**Crystals that contain cobalt: mean nearest-neighbour distance, net spin moment per atom and density**

This table holds mean nearest-neighbour distance, net spin moment per atom and density for 14 crystals that contain cobalt. The calculations used PBEsol as implemented in VASP 6.6.1.

```
crystal             mean nearest-neighbour distance (Å)  net moment per atom (μB)  density (g/cm³)
Fe2CoPt5 (P4/mmm)                                  2.67                       1.2             17.2
Co3Ni2Pd3 (Pmm2)                                   2.52                       1.0             10.5
CoSn (CsCl type)                                   2.69                       0.3              9.9
MgCoO2 (P4/mmm)                                    1.96                       0.4              5.0
Co3Pd2 (P-3m1)                                     2.48                       1.1             10.6
CoAu2Sn (P-6m2)                                    2.64                       0.5             12.4
FeCoPt2 (Heusler)                                  2.59                       1.4             15.7
CoNi3Pt8 (Pm-3m)                                   2.46                       0.7             16.2
LiTlCo2 (P6_3/mmc)                                 2.44                       0.7              9.6
CoAs (wurtzite)                                    2.28                       0.1              7.8
FeCoRuSi (F-43m)                                   2.47                       1.1              8.7
CoPt2RuSi4 (Pm)                                    2.35                       0.0             10.1
Fe2Co5Ni3 (P3m1)                                   2.43                       1.4              9.2
Zn4CdCoAu2 (R-3m)                                  2.57                       0.1             11.6
```

Where the density is higher, the mean nearest-neighbour distance is usually larger too. CoNi3Pt8 and CoSn break the trend. With 16.2 g/cm³, the density of CoNi3Pt8 is higher than the 9.9 g/cm³ of CoSn. The mean nearest-neighbour distance of CoNi3Pt8 is smaller, though: 2.46 Å against 2.69 Å.

The density is highest for Fe2CoPt5, with 17.2 g/cm³, and lowest for MgCoO2, with 5.0 g/cm³. The mean density is 14.8 g/cm³ for the 4 crystals that contain platinum and 9.5 g/cm³ for the rest.